## On the band gap and effective hole mass of sheets that contain oxygen

Calculations with GPAW at the GLLB-SC level furnish the band gap and effective hole mass of the 6 sheets that contain oxygen collected in the following table. The crystal structures had previously been relaxed with rev-vdW-DF2.

| crystal | form | band gap (eV) | hole mass (mₑ) |
|---|---|---|---|
| GeSiO3 | 2 layers | 5.3 | 1.175 |
| MgSnO2 | single layer | 3.6 | 1.291 |
| MoO3 | 2 layers | 3.3 | 1.368 |
| BiIO | single layer | 3.1 | 0.496 |
| TiGeO3 | 2 layers | 2.5 | 0.754 |
| PdSeO3 | single layer | 2.2 | 2.202 |

Within this table, the band gap and the effective hole mass show no clear relation to one another.